## Distance to the site's neighbours and change in volume per atom of point defects in crystals that contain silicon

The table below lists the distance to the site's neighbours and change in volume per atom of 14 point defects in crystals that contain silicon. All values were calculated with SCAN in VASP.

| crystal | crystal structure | defect | mean distance to neighbours (Å) | change in volume (%) |
|---|---|---|---|---|
| SiGe2SnO8 | Imm2 | 25% B | 1.907 | 0.534 |
| SnSiO4 | Cmmm | 12.5% N | 2.060 | 1.841 |
| Si4Ge7Sn3 | R3m | 4.76% C | 2.164 | −2.921 |
| CoNi3Si8 | Pm-3m | 12.5% Al | 2.363 | 1.077 |
| Si5Sn | P3m1 | 5% Ga | 2.412 | 0.194 |
| Si4Ge3Sn | P3m1 | 6.25% Al | 2.432 | 0.644 |
| Si7Sn | R3m | 14.3% Al | 2.515 | 2.786 |
| PtSi | Pnma | 25% Cu | 2.606 | −2.293 |
| SiSn | R3m | 4.76% Al | 2.634 | 0.219 |
| Si4Ge7Sn | P3m1 | Sb-doped, cell of 36 atoms | 2.658 | 2.332 |
| SiGeSn2 | R3m | 6.25% Sb | 2.677 | 0.805 |
| Si | Ia-3 | 6.25% Bi | 2.716 | 5.265 |
| HfPtSi | Pnma | In-doped, cell of 24 atoms | 2.754 | 2.713 |
| Mg2Si | antifluorite | As-doped, cell of 24 atoms | 2.810 | 0.005 |

The distance to the site's neighbours was largest for As-doped Mg2Si, at 2.810 Å, and smallest for SiGe2SnO8 with 25% B, at 1.907 Å. The change in volume per atom did not follow the distance to the site's neighbours in any recognizable way among these crystals.